# Computed shear modulus, bulk modulus, mean nearest-neighbour distance and Grüneisen parameter across crystals that contain lead

I run PET-OMAD-S calculations in UPET for 10 crystals that contain lead, and the table shows the resulting shear modulus, bulk modulus, mean nearest-neighbour distance and Grüneisen parameter.

```
crystal    structure  shear modulus (GPa)  bulk modulus (GPa)  mean nearest-neighbour distance (Å)  Grüneisen parameter at 300 K
Ge3PbO8         Immm                   77                 190                                 1.92                          1.62
Pd6SnPb        Fm-3m                   57                 154                                 2.83                          2.63
CaPbS2        P4/mmm                   31                  57                                 2.89                          1.75
CaPbF4        P4/mmm                   29                  77                                 2.41                          2.19
SrMo2PbO8        I-4                   28                  69                                 1.91                          1.29
CaPbSe2       P4/mmm                   26                  48                                 3.00                          1.82
PtPb       NiAs type                   22                  98                                 2.79                          2.99
CaPbTe2       P4/mmm                   22                  41                                 3.19                          1.65
PbSe       rock salt                   22                  48                                 3.05                          2.18
LaAgPb2       P4/nmm                   20                  51                                 3.14                          2.14
```

I see no clear relation between the Grüneisen parameter and the bulk modulus in this table. The series CaPbS2 1.75, CaPbSe2 1.82, CaPbTe2 1.65 changes one element down a group, yet the Grüneisen parameter goes up at some steps and down at others. Compare Ge3PbO8 and CaPbTe2. Their Grüneisen parameter is nearly equal, 1.62 against 1.65, yet the bulk modulus is 190 GPa for the one and 41 GPa for the other. Of all the crystals here, PtPb comes out with the largest Grüneisen parameter (2.99), while SrMo2PbO8 has the smallest (1.29).